Listing of mean nearest-neighbour distance, minimum optical phonon frequency and density for crystals of space group I4mm

Runs with MACE-MPA-0 in MACE give the mean nearest-neighbour distance, minimum optical phonon frequency and density of 14 crystals of space group I4mm shown below.

```
crystal     mean nearest-neighbour distance (Å)  min. optical phonon at Γ (cm⁻¹)  density (g/cm³)
BaTiCuO4                                   2.06                          -284.46            5.656
BaNi2SiPb                                  2.58                           -34.25            7.240
LaIrGe3                                    2.60                            83.20            8.978
SrLaScO4                                   2.16                           -76.88            5.368
BaNi2SbAs                                  2.63                           -50.59            6.816
SmNiPtSi2                                  2.49                            96.97            9.131
Sr3ZrTiO7                                  2.15                          -196.72            4.924
Hg5Te2SeS2                                 2.80                           -36.83            9.059
SrScGaO4                                   1.97                          -220.26            4.989
ZrHfTiN3                                   2.20                           116.71            8.803
ZrAlMoN3                                   2.09                           -29.50            6.706
TaNbSe5                                    2.46                           -56.02            3.916
CeGaNi2As                                  2.53                            48.07            7.977
Ba4BiPS                                    3.10                           -67.48            4.661
```

- The minimum optical phonon frequency is highest for ZrHfTiN3, at 116.71 cm⁻¹, and lowest for BaTiCuO4, at -284.46 cm⁻¹.
- Across the table, minimum optical phonon frequencies and densities mostly rise together.
- Exceptions exist, among them TaNbSe5 and BaTiCuO4. The minimum optical phonon frequency of TaNbSe5 is higher (-56.02 cm⁻¹ versus -284.46 cm⁻¹), while its density is lower (3.916 g/cm³ versus 5.656 g/cm³).
- Splitting the table gives a mean minimum optical phonon frequency of -194.58 cm⁻¹ for the 4 crystals that contain oxygen and 7.03 cm⁻¹ for the rest.

The table gives imaginary frequencies a minus sign. A structure with such a frequency is not stable in the form shown.